## Table: Poisson's ratio, maximum zone-centre phonon frequency without LO shift and mean nearest-neighbour distance, crystals of space group P-6m2 that contain nitrogen

Table of Poisson's ratio, maximum zone-centre phonon frequency without LO shift and mean nearest-neighbour distance, calculated with PBE+D3(BJ) in VASP, covering 6 crystals of space group P-6m2 that contain nitrogen.

```
crystal  Poisson's ratio  max. phonon at Γ, no LO shift (cm⁻¹)  mean nearest-neighbour distance (Å)
B2PN              0.2883                                  1347                               1.6807
AlBAsN            0.2602                                   947                               1.8782
AlBSbN            0.3038                                   932                               2.0037
GaBAsN            0.2604                                   908                               1.9005
GaBSbN            0.2918                                   903                               2.0279
InBAsN            0.3224                                   723                               2.0134
```

Range of mean nearest-neighbour distance: from 1.6807 Å for B2PN up to 2.0279 Å for GaBSbN. Most crystals with a higher maximum zone-centre phonon frequency without LO shift have a smaller mean nearest-neighbour distance, but the trend is not strict. The trend fails for AlBSbN and GaBAsN. Although the maximum zone-centre phonon frequency without LO shift of AlBSbN is higher (932 cm⁻¹, against 908 cm⁻¹), its mean nearest-neighbour distance is larger, at 2.0037 Å against 1.9005 Å. Moving one element down its group gives AlBAsN 1.8782 Å, GaBAsN 1.9005 Å, InBAsN 2.0134 Å, a rise in the mean nearest-neighbour distance at every step.